## The change in volume per atom, distance to the site's neighbours and density of states near the Fermi level of point defects in crystals that contain boron

Here we turn to 16 point defects in crystals that contain boron, whose change in volume per atom, distance to the site's neighbours and density of states near the Fermi level were calculated with PBEsol. All calculations were made in Quantum ESPRESSO, and the table below sets out the results.

| crystal | crystal structure | defect | change in volume (%) | mean distance to neighbours (Å) | DOS within 0.4 eV of the Fermi level (states/eV per atom) |
|---|---|---|---|---|---|
| TiB2 | P6/mmm | Sc-doped, cell of 24 atoms | 1.880 | 2.399 | 0.128 |
| HfTaB2 | P4/mmm | Cl-doped, cell of 32 atoms | 1.571 | 2.448 | 0.279 |
| CoNiB2 | C2/m | Cu-doped, cell of 24 atoms | 0.695 | 2.176 | 0.420 |
| CoB | Pnma | 25% Fe | 0.678 | 2.105 | 0.545 |
| FeCoB2 | Pmn2_1 | 12.5% Al | 0.600 | 2.223 | 0.561 |
| RuRe2B2 | P4/mbm | 12.5% W | 0.412 | 2.639 | 0.575 |
| ReB2 | P6_3/mmc | 12.5% Mo | 0.342 | 2.254 | 0.231 |
| Sc2BC2 | I4/mmm | Zr-doped, cell of 25 atoms | 0.104 | 2.308 | 0.338 |
| AlMoB | Cmcm | V-doped, cell of 30 atoms | -0.586 | 2.290 | 0.231 |
| NbB2 | P6/mmm | Ti-doped, +1.2% biaxial strain in the (0001) plane, cell of 24 atoms | -0.624 | 2.408 | 0.310 |
| YRu3B2 | P6/mmm | 16.7% C | -0.641 | 2.107 | 0.604 |
| V5SiB2 | I4/mcm | 12.5% C | -0.751 | 1.879 | 0.412 |
| YNi4B | P6/mmm | 16.7% Sc | -1.017 | 2.809 | 0.567 |
| HfB2 | P6/mmm | Ti-doped, cell of 24 atoms | -1.556 | 2.462 | 0.110 |
| B3AsN2 | P3m1 | S-doped, cell of 24 atoms | -1.654 | 1.982 | 0.132 |
| Mo5SiB2 | I4/mcm | 10% Cr | -2.164 | 2.323 | 0.663 |

If one sorts the table by density of states near the Fermi level, the distance to the site's neighbours shows no clear pattern along the list. The largest distance to the site's neighbours in the table belongs to YNi4B with 16.7% Sc (2.809 Å), the smallest to V5SiB2 with 12.5% C (1.879 Å).